### How films that contain oxygen compare in ionisation energy and net spin moment per atom

What follows are the calculated ionisation energy and net spin moment per atom of 9 films that contain oxygen. The method was PBEsol, and the program was the unnamed code.

```
crystal               crystal structure                     film  ionisation energy (eV)  net moment per atom (μB)
NbNiO4(001)                        P2/c                    5.0 Å                     6.6                     0.167
Li10V3Al5Co2O20(100)                  –  10 Å, Co at the surface                     3.6                     0.250
SrCoGe2O6(001)                     C2/c                    7.9 Å                     4.4                     0.300
CoAs2O6(11-20)                    P-31m                    4.8 Å                     6.2                     0.333
Ba2FeBiO6(110)                    Fm-3m                    8.7 Å                     4.7                     0.367
LuCrO3(100)                        Pnma                   11.0 Å                     4.0                     0.600
MoO2(111)                             –    8 Å, O at the surface                     4.7                     0.665
Mn2As2O7(110)                      C2/m                    5.2 Å                     5.9                     0.909
GdGaO3(001)                        C2/m                   11.6 Å                     6.5                     1.400
```

The ionisation energy is highest for NbNiO4(001) (6.6 eV) and lowest for Li10V3Al5Co2O20(100) (3.6 eV). Knowing the ionisation energy of a crystal here says little about its net spin moment per atom. By ionisation energy, NbNiO4(001) and GdGaO3(001) are close to twins, at 6.6 eV and 6.5 eV. By net spin moment per atom, they are clearly apart, at 0.167 μB and 1.400 μB.